For 6 crystals of space group P-62m that contain carbon, we calculated lattice parameter a, band gap and density with r2SCAN in GPAW 26.7.0. The results are in the table.

| crystal | a (Å) | band gap (eV) | density (g/cm³) |
|---|---|---|---|
| Zn5TeC2 | 6.2982 | 0.191 | 6.028 |
| Y3CCl5 | 7.7889 | 1.320 | 3.579 |
| Ta3NbW2C6 | 5.1908 | 0.000 | 13.394 |
| Y3CF5 | 6.5379 | 1.575 | 4.784 |
| Y3H5C | 6.2997 | 0.000 | 4.069 |
| Ta3Nb2WC6 | 5.2357 | 0.000 | 12.035 |

The density and the lattice parameter a mostly run against each other: a higher density usually means a smaller lattice parameter a. The trend fails for Y3CF5 and Y3H5C. Y3CF5 has the higher density of the two, 4.784 g/cm³ against 4.069 g/cm³. Still, its lattice parameter a is larger, at 6.5379 Å against 6.2997 Å.